For each of 9 crystals of space group P3m1, the table lists the effective hole mass, minimum direct gap and effective electron mass. These are computed values, obtained with GLLB-SC as implemented in GPAW. Before these calculations, all structures were relaxed with PBEsol.

```
crystal      hole mass (mₑ)  minimum direct gap (eV)  electron mass (mₑ)
Cd3HgSeS3               0.3                    1.281               0.113
YGa4InN6                0.7                    1.683               0.181
Al4GaInSb6              0.2                    0.669               0.081
HgPbSeS                 0.6                    1.358               0.231
MgCd3Te2Se2             0.4                    1.071               0.153
ScCuS2                  0.6                    2.872               0.774
Mg3SbP                  0.3                    1.975               0.334
Cu2AuI3                 0.4                    1.398               0.141
MgZn2SeS2               0.4                    3.253               0.202
```

Of the crystals in the table, MgZn2SeS2 has the largest minimum direct gap (3.253 eV) and Al4GaInSb6 the smallest (0.669 eV). There is a tendency for the effective electron mass to be larger when the minimum direct gap is larger. Compare YGa4InN6 with HgPbSeS. The minimum direct gap of YGa4InN6 is larger (1.683 eV against 1.358 eV), while its effective electron mass is smaller (0.181 mₑ against 0.231 mₑ), contrary to the tendency. Another such case is MgZn2SeS2 compared with Mg3SbP. The minimum direct gap of MgZn2SeS2, 3.253 eV, is larger than the 1.975 eV found for Mg3SbP, yet the effective electron mass of MgZn2SeS2 (0.202 mₑ) is smaller than that of Mg3SbP (0.334 mₑ). If we separate the 4 crystals that contain sulfur from the rest, their mean minimum direct gap is 2.191 eV, against 1.359 eV for the rest.